**Effective hole mass, ionisation energy and effective electron mass of single layers that contain sulfur**

The table gives calculated values for 8 single layers that contain sulfur. It shows the effective hole mass, ionisation energy and effective electron mass. We used optB88-vdW in CP2K 2026.2 for all of them.

```
crystal	hole mass (mₑ)	ionisation energy (eV)	electron mass (mₑ)
Sb2S3	0.9	6.372	0.2
Pb2SeS	0.2	4.617	0.2
Hf2SnS6	0.4	6.960	0.5
HfSeS	0.2	6.094	0.3
Pb8Se5S3	0.2	4.607	0.1
Pb8SeS7	0.2	4.600	0.2
PbS	0.2	4.616	0.2
Hf3Se5S	0.2	6.010	0.4
```

The highest ionisation energy belongs to Hf2SnS6, with 6.960 eV. The lowest ionisation energy belongs to Pb8SeS7, with 4.600 eV. There is a trend in the table. Crystals with a larger effective hole mass tend to have a higher ionisation energy. The trend does not hold for Sb2S3 and Hf2SnS6. Sb2S3 has an effective hole mass of 0.9 mₑ and Hf2SnS6 one of 0.4 mₑ. Still, the ionisation energy of Sb2S3 is lower: 6.372 eV against 6.960 eV.